Results for crystals with the half-Heusler structure: density and lattice parameter a

For 8 crystals with the half-Heusler structure, the density and lattice parameter a were calculated in UPET at the PET-OMat-S level and are listed in the table. Mean atomic masses come directly from the formulas, not from the calculations.

```
crystal  density (g/cm³)  mean atomic mass (u)  a (Å)
CoSiC              5.222                    33  5.013
VFeSi              5.499                    45  5.462
ZnCuP              5.815                    53  5.674
AlInPt             9.268                   112  6.227
DyNiSb             8.913                   114  6.346
CdCuSb             7.650                    99  6.370
HfPtSn            12.596                   164  6.379
YPtSn              9.067                   134  6.657
```

The mean atomic mass and the lattice parameter a tend to rise together: where the mean atomic mass is higher, the lattice parameter a is usually larger. Compare AlInPt and CdCuSb: the mean atomic mass of AlInPt is higher (112 u against 99 u), while its lattice parameter a of 6.227 Å is smaller than the 6.370 Å of CdCuSb. Crystals that contain platinum (3 of them) average 6.421 Å in lattice parameter a, compared with 5.773 Å for the remaining entries.